Crystals that contain magnesium: calculated maximum zone-centre phonon frequency without LO shift and minimum direct gap

This table holds the maximum zone-centre phonon frequency without LO shift and minimum direct gap that I calculated for 6 crystals that contain magnesium. The calculations were done with PBEsol+D3 in SIESTA.

| crystal | structure | max. phonon at Γ, no LO shift (cm⁻¹) | minimum direct gap (eV) |
|---|---|---|---|
| CaMg2Bi2 | P-3m1 | 236.9 | 0.52 |
| Mg2TeSe | Pmn2_1 | 309.8 | 2.08 |
| MgZnSe2 | R3m | 314.1 | 1.81 |
| Mg2AlCuSe4 | I-42m | 361.5 | 1.59 |
| Mg2Zn3O5 | R3m | 650.6 | 1.47 |
| MgGa2GeN4 | Pmm2 | 756.3 | 0.95 |

I find the largest minimum direct gap for Mg2TeSe (2.08 eV) and the smallest for CaMg2Bi2 (0.52 eV). Within this set, the minimum direct gap does not follow the maximum zone-centre phonon frequency without LO shift in any recognizable manner. Averaged over the 3 crystals that contain selenium, the minimum direct gap is 1.83 eV, against 0.98 eV for the remaining ones.